A table of maximum atomic spin moment and gap between filled and empty levels for point defects in crystals that contain titanium

Calculated values of maximum atomic spin moment and gap between filled and empty levels for 7 point defects in crystals that contain titanium are collected in the table. All calculations used r2SCAN and were run in the unnamed code. Before these calculations, the geometries were relaxed with PBEsol.

| crystal | crystal structure | defect | max. spin moment of an atom (μB) | gap between filled and empty levels (eV) |
|---|---|---|---|---|
| BaTiO3 | P4mm | O vacancy (next to 1 Ti), cell of 29 atoms | 0.19 | 0.0 |
| SrTiO3 | P6_3/mmc | Sr vacancy (9-fold site), cell of 29 atoms | 0.30 | 0.0 |
| Ca2Ti2MnO8 | C2/m | O vacancy (next to 2 Ti), cell of 25 atoms | 3.70 | 0.2 |
| Hf2TiVO8 | Pm | O vacancy (site 1 of 8), cell of 23 atoms | 0.75 | 0.2 |
| HfTi3O8 | C222 | In-doped, cell of 36 atoms | 0.54 | 0.5 |
| TiO2 | Imma | Er-doped, +3% biaxial strain in the (100) plane, cell of 30 atoms | 3.29 | 0.6 |
| Zr3Ti2Pb5O15 | Cm | Ga-doped, cell of 25 atoms | 0.15 | 1.0 |

The gap between filled and empty levels and the maximum atomic spin moment show no clear relation in this table. The maximum atomic spin moment ranges from 0.15 μB for Ga-doped Zr3Ti2Pb5O15 to 3.70 μB for the O vacancy in Ca2Ti2MnO8.